**Crystals that contain mercury: calculated longitudinal speed of sound and shear modulus**

The table lists the longitudinal speed of sound and shear modulus of 14 crystals that contain mercury. We calculate all values with PBE in CP2K. The results do not establish that every crystal here can be made, and some are known only from calculations.

```
crystal                     longitudinal speed of sound (km/s)  shear modulus (GPa)
CsHgCl3 (cubic perovskite)                               3.053                   11
CdHgTeS (P3m1)                                           2.999                   12
CdHg2Te3 (P3m1)                                          2.758                   12
HgSe (zinc blende)                                       2.831                   14
CdHg2Se3 (P3m1)                                          3.023                   14
HgCdSe2 (P-4m2)                                          3.122                   14
HgCdSe2 (Pmn2_1)                                         3.124                   14
HgCdSe2 (R3m)                                            3.127                   14
HgS (zinc blende)                                        3.161                   15
HfCu2HgS4 (I-42m)                                        3.808                   17
ZnCdHgS3 (P3m1)                                          3.914                   20
HgPd3 (Cu3Au type)                                       3.801                   33
TaHg3 (Cu3Au type)                                       3.204                   40
Ti3Hg (Cu3Au type)                                       4.736                   49
```

A higher longitudinal speed of sound mostly goes with a higher shear modulus in this set. One exception is CsHgCl3: its longitudinal speed of sound is higher than that of HgSe (3.053 km/s against 2.831 km/s), yet its shear modulus is lower (11 GPa against 14 GPa). Although the longitudinal speed of sound of HfCu2HgS4 (3.808 km/s) is close to that of HgPd3 (3.801 km/s), their shear modulus differs clearly, at 17 GPa and 33 GPa. The table spans longitudinal speed of sound values between 2.758 km/s, for CdHg2Te3, and 4.736 km/s, for Ti3Hg.